We calculated the elastic constant C13 and formation energy of 11 crystals that contain phosphorus. The method was PET-OMAD-S, and the program was UPET 0.3.1.

| crystal | structure | C13 (GPa) | formation energy (eV/atom) |
|---|---|---|---|
| AlBPN | P3m1 | 66.1 | −0.8040 |
| Ba2Cu2SbP | P-6m2 | 32.9 | −0.6828 |
| SrCd2AsP | P4mm | 28.9 | −0.4670 |
| Mg6AsP3 | R-3m | 32.5 | −0.4633 |
| Ga6PN5 | P3m1 | 81.8 | −0.4539 |
| NaPdPSe4 | I4/mcm | 8.4 | −0.4209 |
| K2Be2AsP | P-6m2 | 8.6 | −0.4051 |
| Al2PCl | R-3m | 36.6 | −0.3469 |
| In5As2P3 | R3m | 34.2 | −0.1953 |
| AlIn3Sb3P | P3m1 | 27.4 | −0.0797 |
| CdRuAsP | R3m | 58.5 | 0.0550 |

The elastic constant C13 of Ga6PN5 is the highest in this set, at 81.8 GPa. At the other end, NaPdPSe4 has an elastic constant C13 of 8.4 GPa. Elastic constant C13 and formation energy show no clear relation in this table. Calculations of this kind do not show whether all of these crystals can be made. Some of them exist only on paper.